Results for films with (0001) faces: net spin moment per atom, mean nearest-neighbour distance, density of states near the Fermi level and work function

This table gathers calculated values of the net spin moment per atom, mean nearest-neighbour distance, density of states near the Fermi level and work function for 8 films with (0001) faces. All of them come from r2SCAN calculations run in the unnamed code.

```json
[
  {"crystal": "InNi3(0001)", "crystal structure": "P6_3/mmc", "film": "10.4 Å", "net moment per atom (μB)": 0.305, "mean nearest-neighbour distance (Å)": 2.50, "DOS within 0.2 eV of the Fermi level (states/eV per atom)": 0.895, "work function (eV)": 4.71},
  {"crystal": "ZrFe6Ge4(0001)", "crystal structure": "R-3m", "film": "13.1 Å", "net moment per atom (μB)": 1.515, "mean nearest-neighbour distance (Å)": 2.54, "DOS within 0.2 eV of the Fermi level (states/eV per atom)": 0.442, "work function (eV)": 5.15},
  {"crystal": "Fe2Co3(0001)", "crystal structure": "–", "film": "10 Å, Fe at the surface", "net moment per atom (μB)": 2.200, "mean nearest-neighbour distance (Å)": 2.45, "DOS within 0.2 eV of the Fermi level (states/eV per atom)": 0.990, "work function (eV)": 5.06},
  {"crystal": "Sr3MnN3(0001)", "crystal structure": "P6_3/m", "film": "5.2 Å", "net moment per atom (μB)": 0.143, "mean nearest-neighbour distance (Å)": 2.08, "DOS within 0.2 eV of the Fermi level (states/eV per atom)": 0.470, "work function (eV)": 2.56},
  {"crystal": "Ni(0001)", "crystal structure": "R-3m", "film": "12.0 Å", "net moment per atom (μB)": 0.758, "mean nearest-neighbour distance (Å)": 2.45, "DOS within 0.2 eV of the Fermi level (states/eV per atom)": 1.005, "work function (eV)": 4.87},
  {"crystal": "Co3Rh2(0001)", "crystal structure": "–", "film": "10 Å, Rh at the surface", "net moment per atom (μB)": 1.438, "mean nearest-neighbour distance (Å)": 2.45, "DOS within 0.2 eV of the Fermi level (states/eV per atom)": 0.923, "work function (eV)": 5.05},
  {"crystal": "Co3Ir2(0001)", "crystal structure": "–", "film": "10 Å, Ir at the surface", "net moment per atom (μB)": 1.236, "mean nearest-neighbour distance (Å)": 2.45, "DOS within 0.2 eV of the Fermi level (states/eV per atom)": 0.991, "work function (eV)": 5.30},
  {"crystal": "Co(0001)", "crystal structure": "hcp", "film": "6.0 Å", "net moment per atom (μB)": 1.847, "mean nearest-neighbour distance (Å)": 2.44, "DOS within 0.2 eV of the Fermi level (states/eV per atom)": 1.003, "work function (eV)": 5.08}
]
```

Of the crystals in the table, Fe2Co3(0001) has the largest net spin moment per atom, at 2.200 μB, and Sr3MnN3(0001) the smallest net spin moment per atom, at 0.143 μB. Comparing the columns shows that a larger work function mostly accompanies a larger net spin moment per atom, even if the pattern has exceptions. Not every pair fits the tendency. The net spin moment per atom of Fe2Co3(0001) (2.200 μB) is larger than that of Co3Ir2(0001) (1.236 μB), but the work function of Fe2Co3(0001), 5.06 eV, is smaller than the 5.30 eV found for Co3Ir2(0001). Averaged over the 4 crystals that contain cobalt, the net spin moment per atom is 1.680 μB. For the rest of the table the mean is 0.680 μB.